Values of surface energy and work function for films that contain tin

Below are 11 films that contain tin with their surface energy and work function. All values were calculated with r2SCAN using GPAW 26.7.0.

```json
[
  {"crystal": "WSn2(0001)", "crystal structure": "P6_222", "film": "7.5 Å", "surface energy (J/m²)": 1.06, "work function (eV)": 4.24},
  {"crystal": "Cu2PdSn(010)", "crystal structure": "P2_1/m", "film": "6.6 Å", "surface energy (J/m²)": 1.05, "work function (eV)": 4.67},
  {"crystal": "RhSn(001)", "crystal structure": "P2_13", "film": "7.7 Å", "surface energy (J/m²)": 1.05, "work function (eV)": 4.47},
  {"crystal": "SnAs(110)", "crystal structure": "rock salt", "film": "16.2 Å", "surface energy (J/m²)": 0.54, "work function (eV)": 4.68},
  {"crystal": "CdSn2As2(11-20)", "crystal structure": "R-3m", "film": "8.1 Å", "surface energy (J/m²)": 0.52, "work function (eV)": 4.64},
  {"crystal": "Sn3TeSe2(100)", "crystal structure": "Immm", "film": "6.5 Å", "surface energy (J/m²)": 0.44, "work function (eV)": 4.35},
  {"crystal": "AuSn4(001)", "crystal structure": "Ccce", "film": "6.5 Å", "surface energy (J/m²)": 0.43, "work function (eV)": 4.16},
  {"crystal": "AuSn(110)", "crystal structure": "CsCl type", "film": "9.9 Å", "surface energy (J/m²)": 0.39, "work function (eV)": 4.35},
  {"crystal": "ScSn3(0001)", "crystal structure": "P6_3/mmc", "film": "8.4 Å", "surface energy (J/m²)": 0.37, "work function (eV)": 3.87},
  {"crystal": "BaSn5(11-20)", "crystal structure": "P6/mmm", "film": "10.7 Å", "surface energy (J/m²)": 0.36, "work function (eV)": 3.86},
  {"crystal": "Sn3Te2Se(010)", "crystal structure": "C2/m", "film": "19.7 Å", "surface energy (J/m²)": 0.27, "work function (eV)": 4.16}
]
```

On the whole, a higher surface energy goes along with a larger work function in this table. WSn2(0001) doesn't follow this tendency: its surface energy is higher than that of CdSn2As2(11-20) (1.06 J/m² against 0.52 J/m²), yet its work function is smaller (4.24 eV against 4.64 eV). WSn2(0001) comes out on top for surface energy with 1.06 J/m², while Sn3Te2Se(010) sits at the bottom with 0.27 J/m².